**Table of minimum direct gaps for crystals that contain chlorine**

The table lists the minimum direct gaps of 8 crystals that contain chlorine, calculated with HSE06@PBE in GPAW 26.7.0. The crystal structures were relaxed beforehand with PBEsol. Unlike the other columns, the mean atomic mass comes from the formula alone.

| crystal | mean atomic mass (u) | minimum direct gap (eV) |
|---|---|---|
| BiSeCl (Pnma) | 108 | 2.3 |
| Pb2ClF3 (R3m) | 84 | 5.3 |
| Rb2Ge2Br3Cl3 (P-4m2) | 66 | 0.9 |
| CsKAgSbCl6 (P4/nmm) | 61 | 3.1 |
| NaLiICl (P4/mmm) | 48 | 5.6 |
| K2TeCl6 (Fm-3m) | 46 | 3.5 |
| ZnCl2 (I-42d) | 45 | 5.6 |
| K6ICl5 (Cmmm) | 45 | 5.7 |

As a rule, the minimum direct gap is smaller where the mean atomic mass is higher. Pb2ClF3 is an exception: its mean atomic mass is higher than that of CsKAgSbCl6 (84 u against 61 u), yet its minimum direct gap is larger (5.3 eV against 3.1 eV). Of these crystals, K6ICl5 has the largest minimum direct gap, at 5.7 eV, and Rb2Ge2Br3Cl3 the smallest minimum direct gap, at 0.9 eV.